# Calculated formation energy and density, crystals of space group I4/mmm

This data set holds 9 crystals of space group I4/mmm with their formation energy and density, all calculated with SevenNet-0 using SevenNet 0.13.0.

| crystal | formation energy (eV/atom) | density (g/cm³) |
|---|---|---|
| Li3SbO4 | -1.834 | 4.45 |
| Ba2SrCaZr4O12 | -3.215 | 5.31 |
| La2CuS4 | -1.569 | 5.10 |
| Sc2CuS4 | -1.029 | 3.55 |
| TiAl3 | -0.399 | 3.35 |
| CuAgSn | -0.001 | 8.46 |
| Zr3Hf2N5 | -1.742 | 9.65 |
| SmGa2Pd2 | -0.785 | 8.68 |
| Nb2O5 | -2.465 | 3.20 |

The formation energy was highest for CuAgSn and lowest for Ba2SrCaZr4O12, with values of -0.001 eV/atom and -3.215 eV/atom. In this set, the density did not follow the formation energy in any clear way. Averaged over the 3 crystals that contain oxygen, the formation energy was -2.505 eV/atom. For the remaining crystals the mean was -0.921 eV/atom.